We calculated the bulk moduli of 13 crystals that contain antimony with LDA in the unnamed plane-wave code and list the results below. The mean atomic mass requires no calculation, since the formula alone fixes it.

<table>
<tr><th>crystal</th><th>bulk modulus (GPa)</th><th>mean atomic mass (u)</th></tr>
<tr><td>ZnSnSb2 (I-42d)</td><td>52</td><td>106.9</td></tr>
<tr><td>ZnSnSb2 (P-4m2)</td><td>52</td><td>106.9</td></tr>
<tr><td>AlSb (zinc blende)</td><td>56</td><td>74.4</td></tr>
<tr><td>In3SbTe2 (Immm)</td><td>56</td><td>120.2</td></tr>
<tr><td>InSb (Fm-3m)</td><td>61</td><td>118.3</td></tr>
<tr><td>SnSb (Pm-3m)</td><td>64</td><td>120.2</td></tr>
<tr><td>GaSb (Immm)</td><td>66</td><td>95.7</td></tr>
<tr><td>LaZnSbO (P4/nmm)</td><td>69</td><td>85.5</td></tr>
<tr><td>AuSb2 (Pa-3)</td><td>93</td><td>146.8</td></tr>
<tr><td>TaSb2 (C2/m)</td><td>117</td><td>141.5</td></tr>
<tr><td>Cu2Sb (P4/nmm)</td><td>119</td><td>83.0</td></tr>
<tr><td>PdSb (P6_3/mmc)</td><td>131</td><td>114.1</td></tr>
<tr><td>NiSb (NiAs type)</td><td>140</td><td>90.2</td></tr>
</table>

Splitting the table into the 3 crystals that contain tin and the rest gives a mean bulk modulus of 56 GPa for the first group and 91 GPa for the second. Between the mean atomic mass and the bulk modulus of these crystals there is no clear connection.